We computed lattice parameter a, density of states near the Fermi level and Fermi velocity with PBEsol in Quantum ESPRESSO 7.5 for 8 crystals with the Heusler structure that contain platinum, and the table gives the results.

| crystal | a (Å) | DOS within 0.2 eV of the Fermi level (states/eV per atom) | mean Fermi velocity (×10⁵ m/s) |
|---|---|---|---|
| LiGa2Pt | 6.083 | 0.2 | 10.8 |
| LiPt2Sn | 6.263 | 0.4 | 7.9 |
| TaGaPt2 | 6.316 | 0.6 | 5.2 |
| LiAl2Pt | 6.033 | 0.2 | 10.0 |
| YPt2Sn | 6.722 | 0.5 | 7.4 |
| LiIn2Pt | 6.504 | 0.2 | 10.9 |
| CuHgPt2 | 6.253 | 0.3 | 7.7 |
| CuAgPt2 | 6.154 | 1.0 | 3.0 |

Taking the 4 crystals that contain lithium on their own gives a mean density of states near the Fermi level of 0.2 states/eV per atom, against 0.6 states/eV per atom for the others. For most of these crystals, a higher density of states near the Fermi level goes along with a lower Fermi velocity. The tendency does not hold for LiPt2Sn compared with CuHgPt2. Although the density of states near the Fermi level of LiPt2Sn is higher, at 0.4 states/eV per atom against 0.3 states/eV per atom, its Fermi velocity of 7.9 ×10⁵ m/s is higher than the 7.7 ×10⁵ m/s of CuHgPt2.